Volume per atom and maximum zone-centre phonon frequency without LO shift computed for a set of crystals that contain selenium

Below are the volume per atom and maximum zone-centre phonon frequency without LO shift of 18 crystals that contain selenium. They were calculated with VASP, using PBE+D3(BJ).

```
crystal	structure	volume per atom (Å³)	max. phonon at Γ, no LO shift (cm⁻¹)
W2Se3S	Pmn2_1	19.27	392.23
SnSeS	P3m1	24.04	307.20
In4Te2SeS	Cm	31.54	263.28
ZrHf2Se6	P-3m1	24.27	261.47
TeSe	P3_221	27.90	175.83
PtSnSe2S2	P2/m	21.61	300.74
In2Se3	R-3m	24.95	194.86
Zr3HfSe8	P-3m1	24.34	255.54
LiGaSe2	P-6m2	23.97	358.93
Pt4SeS7	P3m1	17.64	351.32
Al4TeSeS2	P3m1	24.25	467.62
Zr3HfSe6S2	Pm	23.73	308.97
HfSnSe2S2	Pm	23.80	313.82
GeSnSe2S2	Pm	22.40	328.67
In4TeSe2S	P3m1	29.85	243.66
W3MoTe2Se6	Pmm2	21.00	331.20
TaMoSe2S2	P-6m2	19.22	390.52
Al2SeS	P2_1/m	23.10	473.83
```

Volume per atom and maximum zone-centre phonon frequency without LO shift tended to move in opposite directions: where the volume per atom was larger, the maximum zone-centre phonon frequency without LO shift was mostly lower. Against this tendency, the maximum zone-centre phonon frequency without LO shift of Al4TeSeS2 (467.62 cm⁻¹) was higher than that of PtSnSe2S2 (300.74 cm⁻¹), even though its volume per atom was larger (24.25 Å³ against 21.61 Å³).

The mean maximum zone-centre phonon frequency without LO shift was 233.93 cm⁻¹ for the 3 crystals that contain indium, and 334.53 cm⁻¹ for the rest. Although Zr3HfSe8 and Al4TeSeS2 were nearly matched in volume per atom (24.34 Å³ against 24.25 Å³), the maximum zone-centre phonon frequency without LO shift came out at 255.54 cm⁻¹ for Zr3HfSe8 and 467.62 cm⁻¹ for Al4TeSeS2. The highest maximum zone-centre phonon frequency without LO shift was found for Al2SeS, at 473.83 cm⁻¹. The lowest maximum zone-centre phonon frequency without LO shift belonged to TeSe, at 175.83 cm⁻¹.